# Computed defect formation energy, outward shift of the neighbours and density of states near the Fermi level of point defects in crystals that contain oxygen

For 12 point defects in crystals that contain oxygen, defect formation energy, outward shift of the neighbours and density of states near the Fermi level were calculated with PBEsol in the unnamed code and are given in the table.

```
crystal     crystal structure                                                                 defect  defect formation energy (eV)  mean outward shift of neighbours (Å)  DOS within 0.4 eV of the Fermi level (states/eV per atom)
CsO2                   I4/mmm     O vacancy, −2% biaxial strain in the (001) plane, cell of 23 atoms                         0.484                                  -0.6                                                       1.68
Nb2VWO8                  Cmm2                              O vacancy (site 1 of 4), cell of 23 atoms                         5.805                                  -0.1                                                       0.45
SrGeO3       cubic perovskite                                            O vacancy, cell of 39 atoms                         3.857                                   0.0                                                       0.01
VO2                  P4_2/mnm                                            O vacancy, cell of 23 atoms                         0.197                                   0.3                                                       0.57
CaFeSO                 P6_3mc                                           Fe vacancy, cell of 31 atoms                         0.612                                   0.4                                                       0.55
Li3FeCo2O6               C2/m              O vacancy (next to 2 Co, 1 Fe and 3 Li), cell of 35 atoms                         2.964                                   0.0                                                       0.28
Fe2O3                    R-3c                                            O vacancy, cell of 39 atoms                         3.428                                  -0.1                                                       0.79
Y2BiO2                 I4/mmm  Y vacancy, −0.75% biaxial strain in the (001) plane, cell of 24 atoms                         7.353                                   0.2                                                       0.23
LaCe2O3                 P-3m1                                           Ce vacancy, cell of 23 atoms                         2.845                                   0.1                                                       1.35
TiO                      C2/m                              O vacancy (site 1 of 3), cell of 29 atoms                         6.524                                   0.0                                                       0.49
MgFe4GeO8               F-43m                    O vacancy (next to 3 Fe and 1 Mg), cell of 27 atoms                         3.415                                  -0.1                                                       0.49
Ba3Ti2TaO9               Cmmm                             Ba vacancy (site 1 of 2), cell of 29 atoms                         4.018                                   0.1                                                       0.00
```

A tendency showed between defect formation energy and density of states near the Fermi level: as one rose, the other mostly fell. The O vacancy in TiO and the O vacancy in SrGeO3 did not fit the tendency. The O vacancy in TiO had the higher defect formation energy, 6.524 eV against 3.857 eV, and still the higher density of states near the Fermi level, 0.49 states/eV per atom against 0.01 states/eV per atom. A further case was recorded for the O vacancy in Fe2O3 and the Fe vacancy in CaFeSO. Of the two, the O vacancy in Fe2O3 had the higher defect formation energy, at 3.428 eV against 0.612 eV. Its density of states near the Fermi level, however, was higher: 0.79 states/eV per atom for the O vacancy in Fe2O3 against 0.55 states/eV per atom for the Fe vacancy in CaFeSO. The highest density of states near the Fermi level was found for the O vacancy in CsO2, at 1.68 states/eV per atom. The lowest density of states near the Fermi level was that of the Ba vacancy in Ba3Ti2TaO9, at 0.00 states/eV per atom.